We consider 11 crystals of space group Cm. For each of them, band gap, minimum optical phonon frequency and maximum zone-centre phonon frequency without LO shift were calculated with PBE, using the unnamed plane-wave code.

```
crystal,band gap (eV),min. optical phonon at Γ (cm⁻¹),"max. phonon at Γ, no LO shift (cm⁻¹)"
NaLaZr2O6,3.472,-60.1,738
AlGa5N6,2.036,120.8,709
Al2AsP,1.479,80.7,416
GaIn2P3,0.660,53.1,340
Ga3As2P,0.567,65.4,339
Si7Ge4Sn,0.229,43.6,469
TaNb2Bi3,0.000,53.5,202
Cd2Hg3Te3Se2,0.000,20.2,163
GaIn5As6,0.000,43.9,222
TaNb3AsP3,0.000,132.6,388
Si5GePb2,0.000,20.1,407
```

Next we compare the maximum zone-centre phonon frequency without LO shift with the band gap. Crystals with a higher maximum zone-centre phonon frequency without LO shift mostly have a larger band gap as well. An example against the trend is Si5GePb2 compared with Ga3As2P. With 407 cm⁻¹ against 339 cm⁻¹, Si5GePb2 has the higher maximum zone-centre phonon frequency without LO shift. Its band gap, however, is smaller: 0.000 eV against 0.567 eV.

Look at the signs of the phonon frequencies in the table. A negative value marks an imaginary frequency. Such a frequency tells us that this form of the structure is not stable. Calculations of this kind do not tell us whether all of these crystals can be made. Some of them exist only on paper.